### Crystals that contain cobalt: transverse speed of sound, Poisson's ratio and elastic constant C44

We compute the transverse speed of sound, Poisson's ratio and elastic constant C44 of 12 crystals that contain cobalt with MACE-MPA-0, using MACE, and collect the results in the table.

| crystal | transverse speed of sound (km/s) | Poisson's ratio | C44 (GPa) |
|---|---|---|---|
| Nb2AlCo (F-43m) | 1.272 | 0.46 | 6.26 |
| ZnCoTe2 (P3m1) | 1.572 | 0.34 | 14.51 |
| LuCoCuP2 (I-4m2) | 2.785 | 0.30 | 67.59 |
| Ti2Co7Mo4 (R3m) | 2.968 | 0.33 | 68.65 |
| TaNbCo4 (R-3m) | 2.620 | 0.36 | 71.64 |
| AlCo4Ge3 (R3) | 3.347 | 0.27 | 82.94 |
| TiCrCo4 (F-43m) | 3.168 | 0.32 | 87.41 |
| TiAlCoRh (P4mm) | 3.234 | 0.32 | 92.17 |
| Co2NiCu (P4/mmm) | 3.216 | 0.29 | 123.52 |
| Co3Ni3CuPt (P-4m2) | 3.091 | 0.28 | 135.63 |
| Fe8Co7Ni (P4/mmm) | 3.496 | 0.29 | 140.76 |
| Co3Ni (I4/mmm) | 3.593 | 0.27 | 151.65 |

Crystals with a higher elastic constant C44 mostly have a higher transverse speed of sound as well. One exception involves Co3Ni3CuPt and AlCo4Ge3. The elastic constant C44 of Co3Ni3CuPt is higher (135.63 GPa against 82.94 GPa), but its transverse speed of sound is lower (3.091 km/s against 3.347 km/s).